This table contains calculated values of band gap, density and formation energy for 17 crystals of four elements. The calculations used PBEsol and were carried out in Quantum ESPRESSO. As is usual for PBEsol, the calculated band gaps are expected to be smaller than measured ones. Whether each of these crystals can actually be made is not determined by such calculations. Some are known only on paper.

| crystal | band gap (eV) | density (g/cm³) | formation energy (eV/atom) |
|---|---|---|---|
| In2GeSnO6 (R3) | 1.4 | 6.7 | -1.477 |
| ZnAlGaO4 (I-4) | 2.6 | 4.3 | -2.124 |
| YScNb2O8 (P2) | 3.4 | 5.4 | -3.200 |
| TiAl2Mo3C2 (P3m1) | 0.0 | 6.6 | -0.403 |
| K2TiCoO4 (Pmm2) | 0.0 | 4.4 | -1.793 |
| HfTi3NbN5 (Imm2) | 0.0 | 8.0 | -1.804 |
| KTlSeO (Pmm2) | 0.0 | 5.2 | -0.710 |
| La4TiAs4C (P-6m2) | 0.0 | 4.9 | -0.650 |
| Li3Fe3PtO8 (R-3m) | 0.0 | 5.8 | -1.364 |
| Hf3W2MoN6 (P-62m) | 0.0 | 14.1 | -1.016 |
| AlCu3Rh2O6 (C2/m) | 0.9 | 6.5 | -1.142 |
| Zn3Al2Ge3N8 (Cmm2) | 0.0 | 5.3 | -0.431 |
| NbRuCN (P-6m2) | 0.0 | 7.7 | -0.101 |
| Y2CuAgO4 (P-3m1) | 2.1 | 5.5 | -2.374 |
| Na2NbOsO6 (R-3) | 0.0 | 6.1 | -1.964 |
| Al2B4AsP5 (Pmm2) | 0.0 | 3.1 | -0.221 |
| Ba2HfTiO6 (Pmm2) | 2.4 | 7.3 | -3.346 |

A larger band gap is mostly accompanied by a lower formation energy. The tendency does not hold for AlCu3Rh2O6 compared with Na2NbOsO6. Although the band gap of AlCu3Rh2O6 is larger (0.9 eV against 0.0 eV), its formation energy, -1.142 eV/atom, is higher than the -1.964 eV/atom of Na2NbOsO6.